**Calculated minimum direct gap and electron affinity for films that contain oxygen**

Below, the minimum direct gap and electron affinity of 9 films that contain oxygen are shown. These values were obtained from HSE06 calculations in VASP 6.6.1. The crystal structures were relaxed beforehand with PBE. This is a different method.

```
crystal           crystal structure    film  minimum direct gap (eV)  electron affinity (eV)
SiCO4(110)                   C222_1   4.5 Å                     8.46                    1.65
KCaCO3F(11-20)                P-6m2  10.3 Å                     5.54                    1.44
GeO2(0001)                   P3_221   5.8 Å                     3.50                    5.90
SiGeO4(010)                P2_12_12   4.7 Å                     5.49                    3.61
ZnWO4(001)                     P2/c  10.0 Å                     4.92                    4.20
HfAl2PbO6(11-20)              P-3m1   3.5 Å                     3.80                    2.24
ZnCdO2(11-20)                  P3m1   6.9 Å                     2.23                    4.57
ZnO(10-10)                 wurtzite  11.4 Å                     2.45                    4.50
Mg3ZnO4(110)                 P4/mmm   4.3 Å                     4.19                    2.24
```

At the top of the range in electron affinity stands GeO2(0001), with 5.90 eV. At the bottom stands KCaCO3F(11-20), with 1.44 eV. On the whole, the electron affinity is smaller in crystals whose minimum direct gap is larger. The trend is not without exceptions. Against this tendency, the electron affinity of ZnWO4(001) (4.20 eV) is larger than that of HfAl2PbO6(11-20) (2.24 eV), although ZnWO4(001) has a larger minimum direct gap (4.92 eV against 3.80 eV). Compare KCaCO3F(11-20) and SiGeO4(010). Their minimum direct gap is close (5.54 eV, 5.49 eV). Their electron affinity clearly differs (1.44 eV, 3.61 eV).